Calculated substitution energy, distance to the site's neighbours and change in volume per atom for boron-doped crystals

Calculations with PBE in VASP give the substitution energy, distance to the site's neighbours and change in volume per atom of 9 boron-doped crystals. The table collects the results.

| crystal | crystal structure | defect | substitution energy (eV) | mean distance to neighbours (Å) | change in volume (%) |
|---|---|---|---|---|---|
| Si3N4 | P6_3/m | B-doped, cell of 28 atoms | 2.61 | 1.6162 | -2.4 |
| SiC | I-4m2 | B-doped, −1.2% biaxial strain in the (001) plane, cell of 32 atoms | 2.21 | 1.7481 | -1.1 |
| HfC | rock salt | B-doped, cell of 32 atoms | 1.27 | 2.3622 | 0.6 |
| Si7Ge | R3m | B-doped, cell of 32 atoms | 0.88 | 2.1050 | -2.8 |
| HfMoC | P3m1 | B-doped, cell of 27 atoms | 0.64 | 2.2527 | 0.5 |
| Zr2CS | P6_3/mmc | B-doped, cell of 32 atoms | 0.57 | 2.3662 | 0.7 |
| GaAlN2 | P3m1 | B-doped, cell of 36 atoms | 0.11 | 1.6634 | -3.3 |
| NbAlWC | P-6m2 | B-doped, cell of 32 atoms | -0.22 | 2.1781 | 0.5 |
| Si3C | R3m | B-doped, cell of 28 atoms | -1.02 | 1.6638 | -3.0 |

The distance to the site's neighbours spans a range from 1.6162 Å for B-doped Si3N4 to 2.3662 Å for B-doped Zr2CS. Crystals with a larger change in volume per atom tend to have a larger distance to the site's neighbours as well. The rule is not strict. Not every pair follows this. B-doped Si3N4 has a change in volume per atom of -2.4 %, and B-doped Si3C one of -3.0 %. The distance to the site's neighbours of B-doped Si3N4 is smaller, however, at 1.6162 Å compared with 1.6638 Å. The 4 crystals that contain silicon have a mean distance to the site's neighbours of 1.7833 Å. For the others, the mean is 2.1645 Å.

The defects are neutral. Their energies refer to atoms exchanged with the pure elements.